We start from 11 phosphorus-doped crystals. For each of them the table gives the change in volume per atom and distance to the site's neighbours, calculated at the SevenNet-0+D3(BJ) level with SevenNet 0.13.0.

| crystal | crystal structure | defect | change in volume (%) | mean distance to neighbours (Å) |
|---|---|---|---|---|
| GaIn3Se3S | P3m1 | P-doped, cell of 32 atoms | 0.16 | 2.5369 |
| MgCdTe2 | R3m | P-doped, +0.75% biaxial strain in the (0001) plane, cell of 28 atoms | -1.47 | 2.4959 |
| InSe | R3m | P-doped, cell of 28 atoms | -0.60 | 2.5293 |
| SnS2 | P6_3mc | P-doped, cell of 24 atoms | -1.75 | 2.5928 |
| Sb4Te5Se | R3m | P-doped, cell of 40 atoms | -0.79 | 2.7016 |
| W3MoS8 | Pmm2 | P-doped, cell of 24 atoms | -0.31 | 2.4367 |
| Sb4Se3S3 | Pm | P-doped, cell of 40 atoms | -0.33 | 2.6252 |
| In4Te2SeS | P3m1 | P-doped, cell of 32 atoms | -0.58 | 2.5488 |
| GaIn3Te2Se2 | P3m1 | P-doped, cell of 32 atoms | -1.18 | 2.4296 |
| Ga8Se5S3 | P3m1 | P-doped, cell of 48 atoms | -0.04 | 2.3605 |
| W2TeSe3 | P3m1 | P-doped, cell of 24 atoms | -1.73 | 2.4630 |

Sorting the crystals by change in volume per atom does not bring any order into the distance to the site's neighbours.